### Volume per atom and formation energy across crystals of space group Amm2

Here we have 14 crystals of space group Amm2, and the table gives their volume per atom and formation energy as we calculate them with PBEsol in Quantum ESPRESSO. One column is not a calculated result: the mean atomic mass, which we read off the formula.

```
crystal	mean atomic mass (u)	volume per atom (Å³)	formation energy (eV/atom)
Hf3Ti3Al2Ni	88.0	17.504	-0.29
Ti3W3Si4	80.7	14.312	-0.58
TaNbB2	73.9	11.147	-0.86
Na4Au2SeC	72.1	20.184	-0.08
AlGaIn2AsN3	55.4	15.849	-0.14
Zr2HfTi5N4	54.7	13.333	-1.43
Nb4Cr4CN3	52.8	10.989	-0.79
TiAl2Mo	49.4	15.261	-0.25
YSc3In2N6	44.8	12.197	-1.25
ZrTi2NbSi8	42.0	14.669	-0.65
Ti2S3O	34.7	16.163	-1.69
Ti2SO3	29.3	12.087	-2.57
NaLiFe2F6	25.6	10.669	-2.27
Li4SiPCN3	14.1	16.199	-0.36
```

The table shows a clear tendency. Crystals whose volume per atom is larger mostly have a formation energy that is higher too. Compare Ti2S3O with Ti3W3Si4. With 16.163 Å³ against 14.312 Å³, Ti2S3O has the larger volume per atom, yet its formation energy of -1.69 eV/atom comes out lower than the -0.58 eV/atom we find for Ti3W3Si4. Now look at Zr2HfTi5N4 and Nb4Cr4CN3, which give another exception. The volume per atom of Zr2HfTi5N4 is larger (13.333 Å³ versus 10.989 Å³), but its formation energy comes out lower than that of Nb4Cr4CN3 (-1.43 eV/atom versus -0.79 eV/atom). Na4Au2SeC has the highest formation energy in the table, -0.08 eV/atom, and Ti2SO3 has the lowest, -2.57 eV/atom. Among these crystals, 3 contain aluminium. Their formation energy averages -0.23 eV/atom, compared with -1.14 eV/atom for the others. For AlGaIn2AsN3 we find a volume per atom of 15.849 Å³ and a formation energy of -0.14 eV/atom. For Ti2S3O the volume per atom is about the same, 16.163 Å³, but the formation energy is clearly different, -1.69 eV/atom.